For this exercise I calculated the minimum direct gaps of 12 crystals that contain phosphorus with PBE+D3(BJ), running GPAW, and collected the results in the table below. The crystal structures come from an earlier relaxation with PBEsol. I did not calculate the mean atomic mass. It comes directly from the chemical formula.

| crystal | minimum direct gap (eV) | mean atomic mass (u) |
|---|---|---|
| AlPO4 (P3_221) | 5.9 | 20 |
| BP (wurtzite) | 2.7 | 21 |
| AlP (zinc blende) | 3.3 | 29 |
| Al8AsP7 (Cm) | 0.7 | 32 |
| Al4GaP5 (Cm) | 2.1 | 33 |
| Al4AsP3 (Cm) | 1.7 | 34 |
| ZnSiP2 (I-42d) | 1.3 | 39 |
| Al2InAsP2 (Imm2) | 1.2 | 51 |
| AlGa7As5P3 (Cm) | 1.0 | 61 |
| Al2Ga4As5P (P3m1) | 0.8 | 62 |
| Ca3BiP (Pm-3m) | 0.2 | 72 |
| Ga2InAs2P (Imm2) | 0.4 | 73 |

On the whole, minimum direct gap falls as mean atomic mass rises in this table, though not in every case. Compare ZnSiP2 with Al8AsP7: with mean atomic mass values of 39 u and 32 u, the mean atomic mass of ZnSiP2 is higher. Its minimum direct gap, however, is larger, at 1.3 eV against 0.7 eV. The minimum direct gap ranges from 0.2 eV for Ca3BiP up to 5.9 eV for AlPO4. I split the table into the 6 crystals that contain arsenic and the remaining ones. Their mean minimum direct gaps are 1.0 eV and 2.6 eV. These results do not show that every crystal here can be made, and a few exist only on paper.